Computed volume per atom, lattice parameter c and density of some crystals of space group I4/mcm that contain oxygen

Calculations with PET-OMAD-S in UPET give the volume per atom, lattice parameter c and density of the 8 crystals of space group I4/mcm that contain oxygen collected in the table. The mean atomic mass follows from the formula of each crystal and is not among the calculated results.

```
crystal  mean atomic mass (u)  volume per atom (Å³)  c (Å)  density (g/cm³)
BaPbO3                  78.51                15.761  8.746              8.3
SrHfO3                  62.82                13.428  8.251              7.8
PbTiO3                  60.61                12.043  7.849              8.4
BaZrO3                  55.31                14.616  8.378              6.3
SrSnO3                  50.87                13.204  8.236              6.4
SrZrO3                  45.37                13.680  8.320              5.5
SrTiO3                  36.70                11.749  7.807              5.2
CaTiO3                  27.19                11.040  7.754              4.1
```

As a rule, though not always, the crystals whose mean atomic mass is higher are also those whose density is higher. An exception is BaPbO3: its mean atomic mass is higher than that of PbTiO3 (78.51 u against 60.61 u), yet its density is lower (8.3 g/cm³ against 8.4 g/cm³). No crystal in the table exceeds PbTiO3 in density, which reaches 8.4 g/cm³ there, and none falls below CaTiO3, at 4.1 g/cm³.